## The elastic constant C44, elastic constant C33, formation energy and density of crystals that contain rubidium, calculated

The table gives elastic constant C44, elastic constant C33, formation energy and density for 12 crystals that contain rubidium, calculated with MACE-MPA-0 in MACE.

\begin{tabular}{lrrrrr}
\hline
crystal & structure & C44 (GPa) & C33 (GPa) & formation energy (eV/atom) & density (g/cm³) \\
\hline
RbLaHf2O6 & P4/mmm & 83.5 & 345.5 & -3.4258 & 7.94 \\
Rb2KTa3O9 & P3m1 & 34.5 & 220.4 & -2.7494 & 7.34 \\
RbAu3Se2 & P-3m1 & 7.4 & 8.4 & -0.4537 & 7.29 \\
RbBiO2 & R-3m & 29.2 & 110.4 & -1.4093 & 7.02 \\
RbScHf2O6 & P4/mmm & 43.3 & 313.2 & -3.1690 & 6.37 \\
RbLuSO & R3m & 28.6 & 98.9 & -2.2721 & 6.10 \\
RbLaSi2O6 & P4/mmm & 190.8 & 277.6 & -2.6394 & 5.94 \\
RbLuAsI & R3m & 3.2 & 11.8 & -1.1534 & 5.55 \\
RbLi6BiO6 & R-3m & 51.1 & 191.3 & -1.7938 & 4.47 \\
Rb2AgI3 & P-3m1 & 7.0 & 26.9 & -1.1518 & 4.30 \\
RbKNb2O6 & P4mm & 27.7 & 22.1 & -2.5559 & 4.02 \\
Rb2Ca2SbAs & P4mm & 7.5 & 32.3 & -0.8289 & 3.31 \\
\hline
\end{tabular}

A higher elastic constant C44 tends to go with a higher elastic constant C33, though not in every case. RbAu3Se2 goes against this. Its elastic constant C44 is higher than that of RbLuAsI (7.4 GPa against 3.2 GPa), yet its elastic constant C33 is lower (8.4 GPa against 11.8 GPa).